**Data set: maximum shift of a host atom and outward shift of the neighbours of point defects in crystals that contain oxygen**

The data set covers 12 point defects in crystals that contain oxygen. For each of them the maximum shift of a host atom and outward shift of the neighbours were calculated in MACE with MACE-MPA-0, and the results are listed in the table.

| crystal | crystal structure | defect | max. shift of a host atom (Å) | mean outward shift of neighbours (Å) |
|---|---|---|---|---|
| Zn2Ni3O8 | P6_3mc | Zn vacancy (4-fold site), cell of 25 atoms | 0.030 | 0.01 |
| Ru3WO8 | P2/m | O vacancy (site 2 of 4), cell of 23 atoms | 0.067 | -0.01 |
| GeSnO4 | P-42_1m | Sn vacancy, cell of 23 atoms | 0.076 | 0.06 |
| GeSn3O8 | Immm | Ge-on-Sn antisite (site 2 of 2), cell of 24 atoms | 0.110 | -0.10 |
| Zr2HfTiSi4O16 | C2 | O vacancy (site 3 of 8), cell of 23 atoms | 0.149 | -0.12 |
| Li2NbBiO6 | R3 | Li vacancy (site 2 of 2), cell of 39 atoms | 0.180 | 0.11 |
| Al2SiO5 | Pnma | O vacancy (next to 1 Si), cell of 31 atoms | 0.217 | -0.22 |
| CuBiTeO | P4/nmm | Bi vacancy, cell of 31 atoms | 0.228 | 0.23 |
| Mg2ZnHgO4 | P4/mmm | Mg vacancy, cell of 31 atoms | 0.230 | 0.22 |
| Zr2HfTiO8 | Cmm2 | O vacancy (site 4 of 4), cell of 23 atoms | 0.285 | 0.17 |
| BiVO4 | I4_1/a | Bi-on-V antisite, cell of 24 atoms | 0.308 | 0.28 |
| Si2GeO6 | C2 | O vacancy (site 3 of 3), cell of 53 atoms | 0.571 | -0.32 |

There is no evident connection between the maximum shift of a host atom and the outward shift of the neighbours of the crystals listed here. The mean maximum shift of a host atom is 0.312 Å among the 3 crystals that contain silicon and 0.168 Å among the rest.